### Results for crystals of space group Fd-3m: formation energy, mean nearest-neighbour distance and band gap

The table below lists the formation energy, mean nearest-neighbour distance and band gap of 11 crystals of space group Fd-3m, all calculated with PBEsol in CP2K.

| crystal | formation energy (eV/atom) | mean nearest-neighbour distance (Å) | band gap (eV) |
|---|---|---|---|
| LiPb | −0.150 | 3.224 | 0.0 |
| CsSbP2 | 0.519 | 3.069 | 0.0 |
| RbSbP2 | 0.607 | 3.068 | 0.0 |
| KSbP2 | 0.672 | 3.066 | 0.0 |
| NaSbP2 | 0.926 | 3.060 | 0.0 |
| LiSbTe2 | −0.462 | 3.016 | 0.7 |
| AgNbO3 | −1.786 | 2.110 | 0.8 |
| VAgO3 | −1.546 | 1.991 | 0.5 |
| SnO2 | −0.958 | 1.931 | 1.1 |
| AgPO3 | −1.226 | 1.866 | 0.2 |
| Si3N4 | −1.177 | 1.814 | 3.2 |

On the whole, the mean nearest-neighbour distance and the band gap move in opposite directions: a larger mean nearest-neighbour distance tends to come with a smaller band gap. AgNbO3 and AgPO3 do not follow this. The mean nearest-neighbour distance of AgNbO3 is larger (2.110 Å versus 1.866 Å), but its band gap of 0.8 eV is larger than the 0.2 eV of AgPO3. The mean nearest-neighbour distance ranges from 1.814 Å for Si3N4 up to 3.224 Å for LiPb.

Keep in mind that PBEsol tends to give band gaps smaller than the measured values.